## A table of volume per atom and density for elemental crystals

The table below lists the volume per atom and density of 12 elemental crystals. All values were calculated with PBE in the unnamed plane-wave code.

```json
[
  {"crystal": "Lu", "structure": "P6_3/mmc", "volume per atom (Å³)": 28.97, "density (g/cm³)": 10.03},
  {"crystal": "Ca", "structure": "I4_1/amd", "volume per atom (Å³)": 44.13, "density (g/cm³)": 1.51},
  {"crystal": "Ir", "structure": "P3m1", "volume per atom (Å³)": 14.52, "density (g/cm³)": 21.98},
  {"crystal": "Co", "structure": "diamond", "volume per atom (Å³)": 14.93, "density (g/cm³)": 6.55},
  {"crystal": "Pb", "structure": "diamond", "volume per atom (Å³)": 43.92, "density (g/cm³)": 7.83},
  {"crystal": "Te", "structure": "I4/mmm", "volume per atom (Å³)": 40.01, "density (g/cm³)": 5.30},
  {"crystal": "K", "structure": "C2/m", "volume per atom (Å³)": 73.76, "density (g/cm³)": 0.88},
  {"crystal": "Tl", "structure": "Fd-3m", "volume per atom (Å³)": 49.73, "density (g/cm³)": 6.82},
  {"crystal": "Ba", "structure": "P6/mmm", "volume per atom (Å³)": 62.19, "density (g/cm³)": 3.67},
  {"crystal": "Ba", "structure": "R-3m", "volume per atom (Å³)": 63.26, "density (g/cm³)": 3.60},
  {"crystal": "Zr", "structure": "Fmmm", "volume per atom (Å³)": 23.58, "density (g/cm³)": 6.42},
  {"crystal": "Sn", "structure": "bcc", "volume per atom (Å³)": 27.58, "density (g/cm³)": 7.15}
]
```

Among these crystals, the volume per atom is largest for K and smallest for Ir, with values of 73.76 Å³ and 14.52 Å³ respectively. The table suggests an inverse connection between density and volume per atom. Crystals with a higher density usually show a smaller volume per atom. The trend does not hold for Pb and Zr. Although the density of Pb is higher (7.83 g/cm³ compared with 6.42 g/cm³), its volume per atom of 43.92 Å³ is larger than the 23.58 Å³ of Zr. At first sight it may seem surprising that Pb is the denser of the two, since it has the larger volume per atom. The explanation lies in the mean atomic mass, which is 207.20 u for Pb and 91.22 u for Zr. Because density is mean atomic mass over volume per atom, this difference in mass decides the comparison. A further exception concerns Lu and Co: Lu has the higher density (10.03 g/cm³ against 6.55 g/cm³), yet its volume per atom is larger than that of Co (28.97 Å³ against 14.93 Å³). Density is mean atomic mass over volume per atom, and both quantities matter. For Lu the volume per atom is larger than for Co, but its mean atomic mass is also larger, 174.97 u against 58.93 u. This heavier mass is what makes Lu the denser of the two.